# Crystals of space group P4mm: degree of spin polarisation near the Fermi level and maximum atomic spin moment

Calculations with PBEsol in Quantum ESPRESSO supply the degree of spin polarisation near the Fermi level and maximum atomic spin moment of 10 crystals of space group P4mm, and these values make up the table below.

```
crystal,degree of spin polarisation (%),max. spin moment of an atom (μB)
CdCoIrSi,3,0.113
MnFeCo2,10,1.235
Ti2Ta2NiRu5,16,0.334
Co3Ni3Sb2,21,0.592
Co3Au3Ru2,34,1.880
Fe3NiPt,38,2.791
MnFe2Ni5Pt2,42,3.165
Co2Ni3Pt3,70,1.913
Zn2Fe3Co3C2,70,1.355
ZnCo3Ni3Pd,73,1.845
```

A general tendency may be observed here: the higher the degree of spin polarisation near the Fermi level, the larger, as a rule, the maximum atomic spin moment. Consider, as a counterexample, ZnCo3Ni3Pd and Fe3NiPt. The degree of spin polarisation near the Fermi level is 73 % for ZnCo3Ni3Pd and 38 % for Fe3NiPt, whereas the maximum atomic spin moment is 1.845 μB and 2.791 μB, so the maximum atomic spin moment of ZnCo3Ni3Pd is smaller despite its higher degree of spin polarisation near the Fermi level. The 3 crystals that contain platinum have a mean maximum atomic spin moment of 2.623 μB, the others one of 1.051 μB.